Using the unnamed code with PBE, we calculated the volume per atom and density of 8 crystals of three elements. The results are tabulated here.

```
crystal           volume per atom (Å³)  density (g/cm³)
TiIn2H6 (Fm-3m)                   10.3              5.1
YAl2N3 (P4/mmm)                   12.3              4.2
Zr2W5B (I4/mmm)                   16.6             13.9
CoSbH4 (P4/mmm)                   18.4              2.8
CaInO6 (Fm-3m)                    22.4              2.3
Li3Si5P (P6/mmm)                  22.9              1.5
Na2Te2H (P4/mmm)                  28.2              3.6
Ca3SiSe (P6/mmm)                  38.6              2.0
```

In general, volume per atom falls as density rises in this set. This does not hold for Na2Te2H and CaInO6: Na2Te2H has the higher density (3.6 g/cm³ against 2.3 g/cm³), but its volume per atom is larger (28.2 Å³ against 22.4 Å³). Because density is mean atomic mass over volume per atom, the heavier atoms of Na2Te2H (60 u on average, against 31 u for CaInO6) make it denser than CaInO6, even though its volume per atom is larger. The largest volume per atom in the table belongs to Ca3SiSe (38.6 Å³), the smallest to TiIn2H6 (10.3 Å³).